Calculations with GFN1-xTB in tblite give the change in volume per atom and distance to the site's neighbours of the 9 point defects in crystals that contain indium listed below.

```
crystal     crystal structure                      defect  change in volume (%)  mean distance to neighbours (Å)
AlInP2                    R3m  Zn-doped, cell of 52 atoms                 -0.12                           2.5258
Ga4InAs5                  R3m  Mg-doped, cell of 40 atoms                 -0.55                           2.4777
In6SbP5                    Pm  Zn-doped, cell of 24 atoms                 -0.83                           2.5188
Ga5InBAs7                 R3m  Sn-doped, cell of 56 atoms                  0.09                           2.5576
AlIn6As2P5                R3m                    5.56% Si                 -1.33                           2.2677
Al5InP6                  P3m1                     16.7% C                 -5.47                           2.2272
In5As2P3                 Imm2                      20% Zn                 -1.91                           2.5290
Ga3InAs4                P-43m  Zn-doped, cell of 32 atoms                  0.28                           2.5420
GaInAsP                  P3m1                    12.5% Hg                 -0.05                           2.5700
```

The distance to the site's neighbours and the change in volume per atom tend to rise together: a larger distance to the site's neighbours usually comes with a larger change in volume per atom. In5As2P3 with 20% Zn and Mg-doped Ga4InAs5 go against the tendency. With 2.5290 Å against 2.4777 Å, the distance to the site's neighbours of In5As2P3 with 20% Zn is larger, while its change in volume per atom, -1.91 %, is smaller than that of Mg-doped Ga4InAs5, -0.55 %. The 3 crystals that contain aluminium have a mean distance to the site's neighbours of 2.3402 Å, the others one of 2.5325 Å.